**Computed minimum optical phonon frequency, electron–phonon coupling constant and electron mean free path at 300 K across crystals with the cubic Laves structure**

Calculated with PBEsol in the unnamed code, the minimum optical phonon frequency, electron–phonon coupling constant and electron mean free path at 300 K of 8 crystals with the cubic Laves structure are collected in the table below.

```
crystal,min. optical phonon at Γ (cm⁻¹),electron–phonon coupling λ,electron mean free path at 300 K (nm)
HfW2,132.2,0.212,15.15
ZrW2,134.7,0.217,14.01
V2W,150.7,0.313,8.59
LuAl2,110.8,0.378,6.73
TaNb2,128.2,0.358,5.72
NaIn2,27.7,1.081,4.81
YIr2,55.0,0.311,4.04
HfZn2,99.0,0.773,1.85
```

The highest minimum optical phonon frequency in the table belongs to V2W (150.7 cm⁻¹), the lowest to NaIn2 (27.7 cm⁻¹). By and large, electron mean free path at 300 K increases along with minimum optical phonon frequency across these crystals. Against the tendency, V2W shows a higher minimum optical phonon frequency than HfW2 (150.7 cm⁻¹ vs. 132.2 cm⁻¹), while its electron mean free path at 300 K is shorter (8.59 nm vs. 15.15 nm).